This table collects calculated change in volume per atom and maximum atomic spin moment for 10 point defects in crystals that contain phosphorus, obtained with PBE in the unnamed plane-wave code.

<table>
<tr><th>crystal</th><th>crystal structure</th><th>defect</th><th>change in volume (%)</th><th>max. spin moment of an atom (μB)</th></tr>
<tr><td>Mn2P</td><td>P-62m</td><td>11.1% B</td><td>-2.00</td><td>2.53</td></tr>
<tr><td>TaNb2P3</td><td>P-6m2</td><td>Mn-doped, cell of 24 atoms</td><td>-1.49</td><td>1.84</td></tr>
<tr><td>GdPd2P2</td><td>I4/mmm</td><td>Li-doped, cell of 25 atoms</td><td>-0.72</td><td>6.89</td></tr>
<tr><td>NaSrIn3P4</td><td>P-43m</td><td>Pt-doped, cell of 36 atoms</td><td>-0.03</td><td>0.18</td></tr>
<tr><td>Fe3P</td><td>I-4</td><td>25% S</td><td>0.11</td><td>2.27</td></tr>
<tr><td>LaFe4P12</td><td>Im-3</td><td>12.5% Mn</td><td>1.06</td><td>1.95</td></tr>
<tr><td>BaSnP2O8</td><td>C2/m</td><td>25% Si</td><td>1.38</td><td>0.25</td></tr>
<tr><td>MnNiP</td><td>P-62m</td><td>As-doped, cell of 27 atoms</td><td>1.47</td><td>2.40</td></tr>
<tr><td>KCrP2S7</td><td>C2</td><td>14.3% As</td><td>1.55</td><td>2.44</td></tr>
<tr><td>InTlP2S7</td><td>C2</td><td>25% Ge</td><td>3.82</td><td>0.27</td></tr>
</table>

Sorting by the maximum atomic spin moment gives no clear order in the change in volume per atom. The values of change in volume per atom span from 3.82 % for InTlP2S7 with 25% Ge down to -2.00 % for Mn2P with 11.1% B.